### Poisson's ratio and shear modulus for crystals that contain aluminium

For 14 crystals that contain aluminium, the Poisson's ratio and shear modulus below were calculated with PET-OMAD-S using UPET.

| crystal | Poisson's ratio | shear modulus (GPa) |
|---|---|---|
| AlGa2In2Sb5 (C222) | 0.28 | 23.18 |
| Sc3Al2InN6 (P-1) | 0.22 | 135.19 |
| AlIn2AsN2 (I-4m2) | 0.38 | 28.22 |
| AlGaAu (half-Heusler) | 0.40 | 19.63 |
| ScAl2GaN4 (R-3m) | 0.22 | 161.75 |
| Y2ScAlN4 (R-3m) | 0.26 | 107.13 |
| Al2InAs2P (P3m1) | 0.28 | 33.50 |
| Y2Sc2AlN5 (I4/mmm) | 0.19 | 136.73 |
| AlRu2Ge (P4/mmm) | 0.30 | 99.06 |
| Al2Ru3Si (P-3m1) | 0.29 | 110.72 |
| Al2SbP (R3m) | 0.29 | 30.37 |
| BeAl2Rh3 (P-3m1) | 0.28 | 99.71 |
| Al3AsP2 (P-3m1) | 0.29 | 46.11 |
| Sc2AlGaN4 (C2/m) | 0.26 | 125.98 |

Crystals with a higher Poisson's ratio mostly have a lower shear modulus. The tendency fails for AlRu2Ge compared with AlGa2In2Sb5: Poisson's ratio 0.30 against 0.28, yet shear modulus 99.06 GPa against 23.18 GPa, so its shear modulus is higher despite its higher Poisson's ratio.

Another exception concerns Al2Ru3Si, whose Poisson's ratio of 0.29 is higher than the 0.28 of Al2InAs2P, but whose shear modulus of 110.72 GPa is higher than the 33.50 GPa of Al2InAs2P. Mean shear modulus: 133.36 GPa for the 5 crystals that contain scandium, 54.50 GPa for the rest.

Such calculations leave open whether all of these crystals can be made, and some have never existed beyond paper.